### Computed work function and mean nearest-neighbour distance of single layers that contain oxygen

The table lists work function and mean nearest-neighbour distance for 10 single layers that contain oxygen. I calculated every value with PBEsol, running GPAW 26.7.0.

| crystal | work function (eV) | mean nearest-neighbour distance (Å) |
|---|---|---|
| NbMoO4 | 7.364 | 2.03 |
| NbMo3O8 | 7.251 | 2.02 |
| V2FeO6 | 6.569 | 1.91 |
| TiVO4 | 6.289 | 1.94 |
| V2GeO2 | 5.382 | 1.92 |
| Ge2Sn2Se5O3 | 5.281 | 2.24 |
| NiO | 4.952 | 1.89 |
| Mn2GeO2 | 4.649 | 1.89 |
| CdWMoO6 | 4.564 | 1.89 |
| MoSiGe2O6 | 4.097 | 1.86 |

On the whole, the mean nearest-neighbour distance rises with the work function in this table. Compare V2FeO6 with Ge2Sn2Se5O3. The work function of V2FeO6 is larger (6.569 eV against 5.281 eV), and still its mean nearest-neighbour distance of 1.91 Å is smaller than that of Ge2Sn2Se5O3, which is 2.24 Å.